The table below covers 7 crystals of three elements. The volume per atom and formation energy in it were calculated with PBE+D3(BJ)-ATM, using the unnamed plane-wave code.

<table>
<tr><th>crystal</th><th>structure</th><th>volume per atom (Å³)</th><th>formation energy (eV/atom)</th></tr>
<tr><td>ScInN2</td><td>P4/mmm</td><td>12.05</td><td>-0.84</td></tr>
<tr><td>NaLiSe2</td><td>P3m1</td><td>21.56</td><td>-0.86</td></tr>
<tr><td>NaLiS2</td><td>P3m1</td><td>18.60</td><td>-0.98</td></tr>
<tr><td>BPO4</td><td>I-4</td><td>10.63</td><td>-2.31</td></tr>
<tr><td>TiWO4</td><td>P-42_1m</td><td>10.96</td><td>-2.43</td></tr>
<tr><td>TiWO4</td><td>Cmmm</td><td>10.90</td><td>-2.43</td></tr>
<tr><td>ZrNbO4</td><td>P4/mmm</td><td>10.63</td><td>-2.86</td></tr>
</table>

The formation energy spans from -2.86 eV/atom for ZrNbO4 up to -0.84 eV/atom for ScInN2. There's a tendency here. Where the volume per atom is larger, the formation energy is usually higher as well.

Against the trend, TiWO4 (P-42_1m) has a larger volume per atom than BPO4, 10.96 Å³ against 10.63 Å³, and a formation energy that is lower, -2.43 eV/atom against -2.31 eV/atom. Take the 4 crystals that contain oxygen. Their mean formation energy is -2.51 eV/atom. For the remaining crystals it's -0.89 eV/atom.